This section reports the distance to the site's neighbours, change in volume per atom and substitution energy of 8 copper-doped crystals. The values were computed at the SevenNet-l3i5 level using SevenNet 0.13.0.

| crystal | crystal structure | defect | mean distance to neighbours (Å) | change in volume (%) | substitution energy (eV) |
|---|---|---|---|---|---|
| AuSn | NiAs type | Cu-doped, cell of 32 atoms | 2.81 | −1.2 | 0.37 |
| PdSe2 | Pa-3 | Cu-doped, cell of 24 atoms | 2.63 | −0.7 | 0.40 |
| NaZnAs | P4/nmm | Cu-doped, cell of 24 atoms | 2.60 | −1.6 | 0.41 |
| Fe2As | P4/nmm | Cu-doped, cell of 24 atoms | 2.56 | 0.2 | 0.54 |
| CoNiSi4 | Pmmn | Cu-doped, cell of 24 atoms | 2.43 | 2.4 | 2.49 |
| FeCo3B4 | Pm | Cu-doped, cell of 32 atoms | 2.19 | 0.8 | 1.51 |
| MgTa2O6 | P4_2/mnm | Cu-doped, cell of 36 atoms | 2.12 | −0.1 | 5.17 |
| LaAl2Ru2B | P4/mmm | Cu-doped, cell of 24 atoms | 2.12 | −0.2 | 1.19 |

The substitution energy ranges from 0.37 eV for Cu-doped AuSn to 5.17 eV for Cu-doped MgTa2O6. A higher substitution energy usually goes together with a smaller distance to the site's neighbours in this table. The tendency does not hold for Cu-doped CoNiSi4 and Cu-doped LaAl2Ru2B: Cu-doped CoNiSi4 has the higher substitution energy, 2.49 eV against 1.19 eV, but a larger distance to the site's neighbours, 2.43 Å against 2.12 Å. The defect energies are for neutral defects. They refer to atoms exchanged with the pure elements.